**Results for crystals that contain silicon: formation energy, effective hole mass and effective electron mass**

Computed values of the formation energy, effective hole mass and effective electron mass are given for 9 crystals that contain silicon. We used r2SCAN+SOC within the unnamed code.

| crystal | structure | formation energy (eV/atom) | hole mass (mₑ) | electron mass (mₑ) |
|---|---|---|---|---|
| CaCu2SiSeS3 | Cm | -0.967 | 0.73 | 0.379 |
| BeCu2SiSeS3 | Cm | -0.655 | 0.59 | 0.420 |
| MgCu2SiSe4 | I-42m | -0.638 | 0.42 | 0.160 |
| ZnCu2SiSeS3 | Cm | -0.636 | 0.59 | 0.213 |
| MgCuAgSiSe4 | I-4 | -0.615 | 0.40 | 0.159 |
| Cd2SiGeP4 | I-4 | -0.231 | 0.27 | 0.260 |
| Cd2SiGeAs2P2 | C2 | -0.200 | 0.19 | 0.098 |
| Cd2SiGeAs4 | I-4 | -0.182 | 0.10 | 0.048 |
| ZnSiSbAs | I2_12_12_1 | -0.115 | 0.14 | 0.087 |

The formation energy spans from -0.967 eV/atom for CaCu2SiSeS3 to -0.115 eV/atom for ZnSiSbAs. A larger effective hole mass usually goes with a lower formation energy in this set. ZnCu2SiSeS3 and MgCu2SiSe4 run against this trend. ZnCu2SiSeS3 has the larger effective hole mass (0.59 mₑ against 0.42 mₑ). Yet its formation energy is higher (-0.636 eV/atom against -0.638 eV/atom). For the 5 crystals that contain selenium, the formation energy averages -0.702 eV/atom. For the others, it averages -0.182 eV/atom.